The table holds calculated formation energy, lattice parameter a, density of states near the Fermi level and band gap. It covers 6 crystals with the cubic perovskite structure. The calculations used PBEsol in CP2K 2026.2.

```
crystal  formation energy (eV/atom)  a (Å)  DOS within 0.2 eV of the Fermi level (states/eV per atom)  band gap (eV)
BaMoO3                       -2.504   4.04                                                       0.37          0.000
KWO3                         -2.302   3.91                                                       0.20          0.000
NaWO3                        -2.261   3.87                                                       0.19          0.000
LiWO3                        -2.204   3.85                                                       0.19          0.000
RbWO3                        -2.192   3.96                                                       0.20          0.000
MoPbO3                       -1.645   4.01                                                       0.41          0.000
```

There is a positive tendency. Where the lattice parameter a is larger, the density of states near the Fermi level is mostly higher too. An exception: BaMoO3 has a larger lattice parameter a than MoPbO3 (4.04 Å against 4.01 Å). Its density of states near the Fermi level is lower all the same (0.37 states/eV per atom against 0.41 states/eV per atom). One element moves down its group in the series LiWO3 3.85 Å, NaWO3 3.87 Å, KWO3 3.91 Å, RbWO3 3.96 Å. The lattice parameter a increases at every step. The lattice parameter a is largest for BaMoO3, 4.04 Å, and smallest for LiWO3, 3.85 Å.